**A look at density and volume per atom in crystals that contain cadmium**

None of the values below were measured. The density and volume per atom of these 11 crystals that contain cadmium were calculated with WC in Quantum ESPRESSO. Unlike the other columns, the mean atomic mass needs no calculation, since the formula alone fixes it.

| crystal | density (g/cm³) | volume per atom (Å³) | mean atomic mass (u) |
|---|---|---|---|
| CdAl2O4 (spinel) | 5.2 | 10.60 | 32.9 |
| MgSc4CdO8 (F-43m) | 4.3 | 12.40 | 31.8 |
| CdF2 (fluorite) | 6.4 | 13.09 | 50.1 |
| Ca3CdF8 (Pm-3m) | 4.0 | 13.26 | 32.1 |
| CdO (zinc blende) | 6.5 | 16.30 | 64.2 |
| ScCdAg2 (Heusler) | 8.4 | 18.38 | 93.3 |
| CdSiAs2 (I-42d) | 5.1 | 23.86 | 72.6 |
| Cd2TeS (P-4m2) | 5.4 | 29.38 | 96.1 |
| Cd4Te2SeS (P3m1) | 5.6 | 30.17 | 102.0 |
| Cd2TeSe (R3m) | 5.7 | 31.29 | 107.8 |
| CdTe (zinc blende) | 5.8 | 34.44 | 120.0 |

By and large, the larger the volume per atom, the higher the mean atomic mass. MgSc4CdO8 and CdAl2O4 go against this tendency. MgSc4CdO8 has the larger volume per atom (12.40 Å³ against 10.60 Å³), yet its mean atomic mass is lower than that of CdAl2O4: 31.8 u compared with 32.9 u.

CdTe tops the list for volume per atom with 34.44 Å³, while CdAl2O4 comes last with 10.60 Å³. On average, the volume per atom comes to 31.32 Å³ for the 4 crystals that contain tellurium, and to 15.41 Å³ for the rest.